### Calculated distance to the site's neighbours and change in volume per atom of point defects in crystals that contain aluminium

Below are 8 point defects in crystals that contain aluminium. Their distance to the site's neighbours and change in volume per atom come from GFN1-xTB calculations run in tblite.

```
crystal   crystal structure                                                                defect  mean distance to neighbours (Å)  change in volume (%)
Al2AsP                   Cm                                                              8.33% Cd                            2.772                  2.55
Al5GaAs6               Pmm2                                            Sn-doped, cell of 24 atoms                            2.586                  2.42
Ga3AlAs4                 Cm                                                              6.25% Se                            2.580                  2.06
GaAlAs2                  C2                                                              16.7% Zn                            2.555                  0.08
AlInAsP                P3m1                                             S-doped, cell of 36 atoms                            2.544                  0.39
GaAlP2                  R3m  As-doped, +4.5% biaxial strain in the (0001) plane, cell of 28 atoms                            2.505                  0.06
AlGa2As3                 Cm                                            Si-doped, cell of 24 atoms                            2.369                  1.11
AlAs               wurtzite                                             P-doped, cell of 48 atoms                            2.359                 -0.14
```

The change in volume per atom and the distance to the site's neighbours tend to go together. A larger change in volume per atom usually comes with a larger distance to the site's neighbours. One case against the tendency: Si-doped AlGa2As3 has a change in volume per atom of 1.11 % and GaAlAs2 with 16.7% Zn one of 0.08 %, but the distance to the site's neighbours of Si-doped AlGa2As3 (2.369 Å) is smaller than that of GaAlAs2 with 16.7% Zn (2.555 Å). The distance to the site's neighbours is largest for Al2AsP with 8.33% Cd (2.772 Å) and smallest for P-doped AlAs (2.359 Å).